The table below lists the Fermi velocities of 12 crystals of three elements, calculated with PBEsol in Elk 10.4.9. The mean atomic mass needs no calculation, since it follows from the formula alone.

\begin{tabular}{lrrr}
\hline
crystal & structure & mean Fermi velocity (×10⁵ m/s) & mean atomic mass (u) \\
\hline
Ta2GaMo & Heusler & 2.58 & 131.89 \\
TiGaAu2 & Heusler & 4.19 & 127.88 \\
LiIn2Pt & Heusler & 10.84 & 107.92 \\
NbAgRu2 & Heusler & 3.33 & 100.73 \\
Ti2PtMo & Heusler & 3.42 & 96.69 \\
HfTaC2 & R-3m & 7.48 & 95.87 \\
InCu2Ag & P-3m1 & 9.47 & 87.45 \\
ZnSnSe2 & R-3m & 6.16 & 85.51 \\
BeSnSe2 & R-3m & 5.43 & 71.42 \\
TiTaN2 & P-3m1 & 3.56 & 64.21 \\
TiSnO2 & R-3m & 4.60 & 49.64 \\
Ti2SiGe & P-6m2 & 3.06 & 49.11 \\
\hline
\end{tabular}

For this set of crystals, the Fermi velocity neither rises nor falls consistently with the mean atomic mass.